# Mean nearest-neighbour distance and surface energy of films with (100) faces

Listed below are 20 films with (100) faces together with their mean nearest-neighbour distance and surface energy. The values come from PET-OMat-S calculations performed in UPET 0.3.1.

| crystal | crystal structure | film | mean nearest-neighbour distance (Å) | surface energy (J/m²) |
|---|---|---|---|---|
| SrAl4(100) | I4/mmm | 13.2 Å | 2.80 | 0.742 |
| ThNi(100) | Pnma | 20.8 Å | 2.75 | 1.386 |
| Hg5Te3Se2(100) | Imm2 | 6.9 Å | 2.73 | 0.126 |
| Ta2NbAl9(100) | C2/m | 6.8 Å | 2.68 | 1.686 |
| V2In(100) | I4/mmm | 7.9 Å | 2.58 | 1.964 |
| TiSiGe(100) | Fdd2 | 6.1 Å | 2.53 | 1.701 |
| Al3CoNi2(100) | Cmmm | 6.1 Å | 2.44 | 1.629 |
| VCo3(100) | I4/mmm | 6.9 Å | 2.43 | 2.850 |
| LiMnAs(100) | P4/nmm | 3.8 Å | 2.43 | 0.710 |
| Al8Co3(100) | C2/m | 4.0 Å | 2.40 | 1.417 |
| Mn2Fe3(100) | C2/m | 5.7 Å | 2.38 | 2.732 |
| NiRuSiGe(100) | P2_1 | 9.3 Å | 2.36 | 1.757 |
| NiIrSi2(100) | Pmn2_1 | 6.9 Å | 2.30 | 1.851 |
| NiSi(100) | Pnma | 7.7 Å | 2.29 | 1.979 |
| LaAlO3(100) | I4/mcm | 8.1 Å | 1.98 | 1.141 |
| MgZnO2(100) | Cmmm | 3.9 Å | 1.94 | 2.516 |
| FeNiB2(100) | Pmn2_1 | 4.6 Å | 1.94 | 2.795 |
| TaCrO4(100) | Cmmm | 9.8 Å | 1.93 | 1.997 |
| TiNbO4(100) | Cmmm | 6.7 Å | 1.92 | 0.457 |
| VSnO4(100) | Cmmm | 6.5 Å | 1.91 | 0.775 |

The largest mean nearest-neighbour distance in the table belongs to SrAl4(100) (2.80 Å), and the smallest to VSnO4(100) (1.91 Å). In this set of crystals, the surface energy shows no clear dependence on the mean nearest-neighbour distance. With mean nearest-neighbour distances of 2.75 Å and 2.73 Å, ThNi(100) and Hg5Te3Se2(100) are nearly alike in this respect, but their surface energies, 1.386 J/m² and 0.126 J/m², are clearly apart.